Crystals that contain boron and their band gaps

For 6 crystals that contain boron, we calculated the band gaps with PBE+D4 as implemented in the unnamed plane-wave code. Unlike the other columns, the mean atomic mass was not calculated but taken from the formula.

| crystal | mean atomic mass (u) | band gap (eV) |
|---|---|---|
| HfB (rock salt) | 95 | 0.0 |
| BAs (rock salt) | 43 | 0.0 |
| BN (rock salt) | 12 | 1.3 |
| BN (P6_3/mmc) | 12 | 4.2 |
| BN (zinc blende) | 12 | 4.5 |
| BN (wurtzite) | 12 | 5.2 |

There is a tendency for the band gap to be smaller where the mean atomic mass is higher.